Poisson's ratio and formation energy of crystals of space group R-3m

Calculated values of Poisson's ratio and formation energy for 14 crystals of space group R-3m are collected in the table. The calculations used PBEsol in VASP.

| crystal | Poisson's ratio | formation energy (eV/atom) |
|---|---|---|
| TaPd | 0.35 | -0.148 |
| MgAl3Si8 | 0.25 | 0.141 |
| LiCu3O2 | 0.46 | -0.764 |
| LuY2B6 | 0.14 | -0.660 |
| TlAgO2 | 0.41 | -0.515 |
| NaInF4 | 0.32 | -2.608 |
| KCoO2 | 0.25 | -1.259 |
| HfTaC2 | 0.20 | -0.898 |
| AuSn | 0.40 | -0.154 |
| ZrTiN2 | 0.24 | -1.913 |
| MgHgO2 | 0.38 | -1.595 |
| Ti3N2 | 0.30 | -1.672 |
| Y3GaN4 | 0.32 | -1.397 |
| AlCd | 0.38 | 0.109 |

Looking at the Poisson's ratio alone, the range runs from 0.14 for LuY2B6 to 0.46 for LiCu3O2. Across the table, the Poisson's ratio and the formation energy vary without a clear connection.